Calculated effective electron mass and elastic constant C12 of crystals of space group P-3m1

Calculations with r2SCAN, performed in the unnamed plane-wave code, provide the effective electron mass and elastic constant C12 of the 9 crystals of space group P-3m1 shown below.

| crystal | electron mass (mₑ) | C12 (GPa) |
|---|---|---|
| K3NaTe2O8 | 0.57 | 21 |
| Ag3IBr2 | 0.21 | 36 |
| Mg2GeO4 | 0.40 | 75 |
| Ba3ZrPb2O9 | 0.24 | 83 |
| ScAlAg2O4 | 0.51 | 85 |
| ScGaCu2O4 | 0.50 | 85 |
| AlGaCu2O4 | 0.57 | 88 |
| AlInCu2O4 | 0.55 | 92 |
| Lu2O3 | 0.42 | 160 |

Among these crystals, Lu2O3 shows the highest elastic constant C12 (160 GPa), while K3NaTe2O8 shows the lowest (21 GPa). A trend linking the effective electron mass to the elastic constant C12 cannot be discerned among these values.